Densities of states near the Fermi level for a set of crystals of three elements

The table below lists the densities of states near the Fermi level of 9 crystals of three elements, as calculated with AM05 in SIESTA. Relaxation of the crystal structures had been carried out beforehand with PBEsol. The mean atomic mass is included for reference. It is derived from the composition, not calculated.

```
crystal            DOS within 0.2 eV of the Fermi level (states/eV per atom)  mean atomic mass (u)
TiWGe (P-62m)                                                           0.89                 101.4
Ta2WMo2 (C2/m)                                                          0.49                 147.5
BaCu3O4 (Cmmm)                                                          0.37                  49.0
Nb2GaC (P6_3/mmc)                                                       0.42                  66.9
CdCuSi (Fmmm)                                                           0.32                  68.0
NbW2Mo2 (Fmm2)                                                          0.47                 130.5
YAlSi (Cmcm)                                                            0.28                  48.0
Zr3HfN4 (R-3m)                                                          0.29                  63.5
Ta2NbC3 (I4/mmm)                                                        0.28                  81.8
```

Averaged over the 3 crystals that contain tungsten, the density of states near the Fermi level is 0.62 states/eV per atom. For the others it is 0.33 states/eV per atom. In general, a higher density of states near the Fermi level goes together with a higher mean atomic mass in this set, although the relation is not strict. The tendency does not hold for BaCu3O4 and Ta2NbC3. With a density of states near the Fermi level of 0.37 states/eV per atom, BaCu3O4 exceeds Ta2NbC3 (0.28 states/eV per atom) in this respect, but its mean atomic mass of 49.0 u is lower than that of Ta2NbC3, which is 81.8 u.